## Formation energy and density of states near the Fermi level in a set of crystals of three elements

The table below lists formation energy and density of states near the Fermi level for 14 crystals of three elements, calculated with LDA in VASP.

| crystal | formation energy (eV/atom) | DOS within 0.2 eV of the Fermi level (states/eV per atom) |
|---|---|---|
| ZrHf3N4 (Imm2) | −2.1709 | 0.242 |
| InAuO2 (P6_3/mmc) | −1.2451 | 0.134 |
| YIr2Si2 (I4/mmm) | −1.1340 | 0.343 |
| NbMoN2 (P-3m1) | −1.0577 | 0.354 |
| ZrHfSi2 (Pmmn) | −0.5933 | 0.402 |
| ZnNiPt2 (C2/m) | −0.2621 | 0.901 |
| MgGa5P4 (R3m) | −0.2227 | 0.283 |
| AgAu3Sn4 (R3) | −0.1237 | 0.432 |
| Al3Cu3Ru2 (P-6m2) | −0.1119 | 0.429 |
| AgAuPd2 (Cmmm) | −0.0004 | 0.542 |
| SnPbBi2 (R3m) | 0.0987 | 0.535 |
| RbZn2Al2 (I4/mmm) | 0.1544 | 0.532 |
| AuSbTe2 (P3m1) | 0.1798 | 0.355 |
| TaVTe2 (R-3m) | 0.2150 | 1.213 |

The formation energy is highest for TaVTe2, with 0.2150 eV/atom, and lowest for ZrHf3N4, with −2.1709 eV/atom. On the whole, the density of states near the Fermi level rises with the formation energy: where the formation energy is higher, the density of states near the Fermi level is mostly higher too. Compare AuSbTe2 and ZnNiPt2: formation energy 0.1798 eV/atom and −0.2621 eV/atom, density of states near the Fermi level 0.355 states/eV per atom and 0.901 states/eV per atom. Here the crystal with the higher formation energy has the lower density of states near the Fermi level, against the trend.